The table lists band gap, ionisation energy and electron affinity for 16 films with (11-20) faces, calculated with PW91 in SIESTA. All crystal structures had first been relaxed with PBEsol.

| crystal | crystal structure | film | band gap (eV) | ionisation energy (eV) | electron affinity (eV) |
|---|---|---|---|---|---|
| AlInSe3(11-20) | R3c | 13.3 Å | 0.9 | 5.892 | 5.01 |
| AlGa2AsP2(11-20) | P3m1 | 5.9 Å | 0.4 | 5.267 | 4.91 |
| GaIn2SbAs2(11-20) | P3m1 | 6.5 Å | 0.3 | 4.777 | 4.43 |
| ZnSnSbAs(11-20) | R3m | 8.5 Å | 0.3 | 4.633 | 4.34 |
| In2SbP(11-20) | P3m1 | 6.6 Å | 0.7 | 4.927 | 4.24 |
| AlInP2(11-20) | R3m | 8.0 Å | 1.5 | 5.477 | 4.02 |
| AlBN2(11-20) | R3m | 4.3 Å | 1.0 | 4.786 | 3.81 |
| Hf2NiPtSn2(11-20) | R3m | 4.4 Å | 0.3 | 3.986 | 3.66 |
| Cd4HgTe5(11-20) | R3m | 6.9 Å | 1.6 | 5.091 | 3.52 |
| ScZnInO4(11-20) | R3m | 5.1 Å | 1.8 | 5.294 | 3.46 |
| TiSiC2(11-20) | P6_3mc | 6.4 Å | 0.8 | 4.191 | 3.35 |
| Ga2AsN(11-20) | P3m1 | 3.6 Å | 2.1 | 5.232 | 3.17 |
| Mg2Zn3Se2S3(11-20) | R3m | 3.9 Å | 3.3 | 6.184 | 2.88 |
| Sc2O3(11-20) | R3m | 8.5 Å | 4.0 | 5.101 | 1.07 |
| LaYO3(11-20) | P3m1 | 7.6 Å | 3.3 | 4.017 | 0.67 |
| K4ZnAsP(11-20) | R3m | 5.6 Å | 1.0 | 1.596 | 0.62 |

As band gap rises, electron affinity mostly falls. Against this tendency, the band gap of AlInSe3(11-20) exceeds that of Hf2NiPtSn2(11-20) (0.9 eV against 0.3 eV), while its electron affinity is larger: 5.01 eV against 3.66 eV. The 3 crystals that contain oxygen have a mean electron affinity of 1.73 eV. The others average 3.69 eV. The electron affinity is largest for AlInSe3(11-20), at 5.01 eV, and smallest for K4ZnAsP(11-20), at 0.62 eV.